The table below lists the Young's modulus, transverse speed of sound and band gap of 10 crystals of space group P3m1 that contain sulfur, all calculated with PBEsol in the unnamed plane-wave code. As a rule, band gaps calculated with PBEsol fall below measured band gaps.

```
crystal       Young's modulus (GPa)  transverse speed of sound (km/s)  band gap (eV)
Hg4SeS3                       41.60                               1.4           0.00
InAgSeS                       49.19                               1.6           0.00
Zn2Hg2TeSe2S                  48.76                               1.6           0.00
Cd4Hg2SeS5                    45.65                               1.7           0.18
Zn5HgTe5S                     54.71                               1.9           0.00
Pb6Te2Se3S                    73.02                               1.9           0.31
Sn6Te2Se3S                    78.48                               2.2           0.00
Zn5HgSe2S4                    74.25                               2.3           0.84
Mg2ZnCdS4                     52.85                               2.4           1.92
Mg2Zn2SeS3                    61.86                               2.6           1.79
```

- Crystals with a larger band gap mostly have a higher transverse speed of sound as well.
- Compare Cd4Hg2SeS5 with Sn6Te2Se3S. The band gap is larger for Cd4Hg2SeS5, 0.18 eV against 0.00 eV, and still the transverse speed of sound of Cd4Hg2SeS5 is lower: 1.7 km/s against 2.2 km/s.
- The 5 crystals that contain zinc have a mean band gap of 0.91 eV, while the others average 0.10 eV.